The table lists the band gap and volume per atom of 13 crystals that contain rubidium, calculated with PBEsol in SIESTA 5.4.2.

```
crystal      structure  band gap (eV)  volume per atom (Å³)
RbNbS3            Amm2          0.000                23.566
CsRbSb2O6        Fm-3m          0.000                14.162
RbCu4Te3        P4/mmm          0.000                23.187
RbScNiN2         P-4m2          0.000                18.041
RbGaSeO           Pmm2          0.000                23.612
Rb2Sn2I3Cl3       Pmmm          0.000                39.892
Rb2TlSbCl6       Fm-3m          1.138                34.792
Rb2InAgF6        Fm-3m          1.520                17.695
Rb2CuSbCl6       P-3m1          1.608                26.186
RbLaAsCl           R3m          1.762                32.855
Rb3Ta3B2O12      P-62m          2.549                13.348
RbBrO3             R3m          3.305                17.541
Rb2IF           P4/mmm          3.855                39.211
```

Rb3Ta3B2O12 marks the lower end of the volume per atom values with 13.348 Å³, and Rb2Sn2I3Cl3 the upper end with 39.892 Å³. The volume per atom does not follow the band gap in any clear way here. Among the 4 crystals that contain chlorine, the mean volume per atom is 33.431 Å³, against 21.151 Å³ for all other entries.